Calculated volume per atom and density across crystals of two elements

For 11 crystals of two elements, we calculate the volume per atom and density with PBE, running the calculations in VASP, and collect the results in the table below. The formula alone fixes the mean atomic mass, so this column is not a computed result.

```
crystal,structure,mean atomic mass (u),volume per atom (Å³),density (g/cm³)
TaSi,NiAs type,105,16.0,10.8
NdHf,CsCl type,161,27.4,9.8
GaMo,rock salt,83,16.9,8.2
Cd4W,Im-3m,127,27.2,7.7
LuBe3,Fm-3m,51,12.7,6.6
NaRh,WC type,63,16.6,6.3
SnF4,I4/mmm,39,14.2,4.5
RbZn2,P4/nmm,72,31.3,3.8
Si4Sn,R-3m,46,20.3,3.8
B5O,P6/mmm,12,7.1,2.7
RbP3,R-3m,45,38.0,1.9
```

No crystal here has a density above that of TaSi, 10.8 g/cm³, and none falls below that of RbP3, 1.9 g/cm³. Crystals with a higher density mostly have a higher mean atomic mass as well. Compare LuBe3 with RbZn2. The density is higher for LuBe3, 6.6 g/cm³ against 3.8 g/cm³, and still the mean atomic mass of LuBe3 is lower: 51 u against 72 u. RbZn2 has the heavier atoms, yet it is the less dense of the two. The reason is that its atoms take up more room, with a volume per atom of 31.3 Å³ against 12.7 Å³ for LuBe3, and density is mean atomic mass divided by volume per atom. Calculations with PBE usually give slightly larger volumes than measurement, and correspondingly slightly lower densities.